Quantum ESPRESSO was used to compute the density, lattice parameter a and band gap of 9 crystals of space group P-43m that contain oxygen with PBE. The table collects the results.

| crystal | density (g/cm³) | a (Å) | band gap (eV) |
|---|---|---|---|
| Zn3CdO4 | 5.8 | 4.747 | 0.310 |
| NaLi7O4 | 2.1 | 4.784 | 4.442 |
| Zn4SO3 | 5.1 | 4.818 | 0.448 |
| KLi7O4 | 2.1 | 4.969 | 3.892 |
| Au4SO | 10.9 | 5.036 | 0.887 |
| Hf3TiO8 | 9.0 | 5.086 | 3.418 |
| Zr3TiO8 | 5.6 | 5.109 | 3.408 |
| ZrHf3O8 | 9.3 | 5.124 | 4.396 |
| Zn4Se3O | 5.3 | 5.448 | 0.287 |

NaLi7O4 has the largest band gap in the table, at 4.442 eV. Zn4Se3O has the smallest, at 0.287 eV. There is no obvious pattern between the density and the band gap in these data. On average, the band gap is 0.348 eV for the 3 crystals that contain zinc, and 3.407 eV for the others. The band gaps here come from PBE. Such values are usually smaller than measured ones.